### Computed Debye temperature, maximum zone-centre phonon frequency without LO shift and elastic constant C12 of crystals that contain hydrogen

For 10 crystals that contain hydrogen, the table gives the Debye temperature, maximum zone-centre phonon frequency without LO shift and elastic constant C12. These values come from calculations with PBE, carried out in Quantum ESPRESSO 7.5.

```
crystal                   elastic Debye temperature (K)  max. phonon at Γ, no LO shift (cm⁻¹)  C12 (GPa)
NiH (rock salt)                                   531.9                                   525        163
KMgH3 (cubic perovskite)                          600.9                                  1161         19
Na2HCl (R-3m)                                     320.6                                   643         16
NaHF2 (R-3m)                                      332.5                                  1706         16
NaH (rock salt)                                   502.6                                   495         13
LiH (rock salt)                                  1167.6                                   590         13
RbLiH2 (P4/mmm)                                   298.8                                   890          9
RbKH2 (P4/mmm)                                    238.3                                   626          7
CsRbH2 (P4/mmm)                                   166.3                                   541          6
RbH (rock salt)                                   197.2                                   394          5
```

The highest elastic constant C12 in the table belongs to NiH, at 163 GPa, and the lowest to RbH, at 5 GPa. There is a tendency here: where the Debye temperature is higher, the elastic constant C12 is mostly higher as well. One exception is NaH compared with Na2HCl. Although the Debye temperature of NaH is higher, at 502.6 K against 320.6 K, its elastic constant C12 of 13 GPa is lower than the 16 GPa of Na2HCl.